**Calculated formation energy, minimum optical phonon frequency and shear modulus for crystals that contain gallium**

Calculations with PBE in the unnamed plane-wave code gave the formation energy, minimum optical phonon frequency and shear modulus of the 9 crystals that contain gallium listed here.

```
crystal       structure  formation energy (eV/atom)  min. optical phonon at Γ (cm⁻¹)  shear modulus (GPa)
AlGa4Sb5          I-4m2                      −0.162                            43.50                 28.9
Ti6GaPb           P-6m2                      −0.166                            92.37                 20.7
GaAgAsCl     I2_12_12_1                      −0.312                            27.57                 13.0
GaB5P6             P31m                      −0.315                           159.27                127.1
Al3GaIn2P6         P3m1                      −0.435                            39.74                 40.0
La2AlGa3Ni2        Cmmm                      −0.629                            70.27                 43.6
Sc3GaIn2N6           R3                      −0.836                           104.11                 52.2
Ga2O3              C2/m                      −1.824                           103.96                 69.1
ScAl2GaO6            R3                      −2.771                           182.36                 99.8
```

Crystals with a higher minimum optical phonon frequency mostly had a higher shear modulus as well. One exception was Ti6GaPb: its minimum optical phonon frequency was higher than that of Al3GaIn2P6 (92.37 cm⁻¹ against 39.74 cm⁻¹), yet its shear modulus was lower (20.7 GPa against 40.0 GPa). Of all entries, the shear modulus of GaB5P6 was highest (127.1 GPa), and that of GaAgAsCl was lowest (13.0 GPa).

It was not shown by calculations of this kind that all of these crystals can be made, and some exist only on paper.